**Sheets that contain selenium: minimum direct gap, mean nearest-neighbour distance and layer spacing**

Below you find the minimum direct gap, mean nearest-neighbour distance and layer spacing of 10 sheets that contain selenium. None of these values were measured. They were calculated with PBE+D3(BJ) in the unnamed plane-wave code.

| crystal | form | minimum direct gap (eV) | mean nearest-neighbour distance (Å) | layer spacing (Å) |
|---|---|---|---|---|
| BiSbSe3 | 2 layers | 0.43 | 2.86 | 9.4752 |
| GeSn2Se6 | 3 layers | 0.51 | 2.62 | 6.0281 |
| Hf3Se5S | 3 layers | 0.63 | 2.62 | 6.0577 |
| Sn3Se5S | 2 layers | 0.71 | 2.68 | 5.9760 |
| Sb2Se3 | 3 layers | 0.86 | 2.68 | 5.9157 |
| Sn2SeS3 | 4 layers | 0.87 | 2.61 | 5.9349 |
| SiSeS | 3 layers | 0.95 | 2.37 | 5.8903 |
| Zr2HfSe6 | 4 layers | 1.01 | 2.67 | 6.0562 |
| W2Se3S | 2 layers | 1.47 | 2.47 | 6.3592 |
| WSeS | 5 layers | 1.72 | 2.45 | 6.2422 |

Let us start with the mean nearest-neighbour distance. BiSbSe3 has the largest mean nearest-neighbour distance in the table, at 2.86 Å. SiSeS has the smallest, at 2.37 Å. Now compare the minimum direct gap with the mean nearest-neighbour distance. Crystals with a larger minimum direct gap mostly have a smaller mean nearest-neighbour distance. This is a tendency, not a strict rule. Take Sb2Se3 and GeSn2Se6 as a counterexample. Their minimum direct gap values are 0.86 eV and 0.51 eV. Their mean nearest-neighbour distance values are 2.68 Å and 2.62 Å. So Sb2Se3 has the larger minimum direct gap, but its mean nearest-neighbour distance is larger. Likewise, Zr2HfSe6 and Sn2SeS3 do not fit the tendency. The minimum direct gap of Zr2HfSe6, 1.01 eV, is larger than the 0.87 eV of Sn2SeS3. Even so, Zr2HfSe6 has the larger mean nearest-neighbour distance. Its value is 2.67 Å, while Sn2SeS3 has 2.61 Å.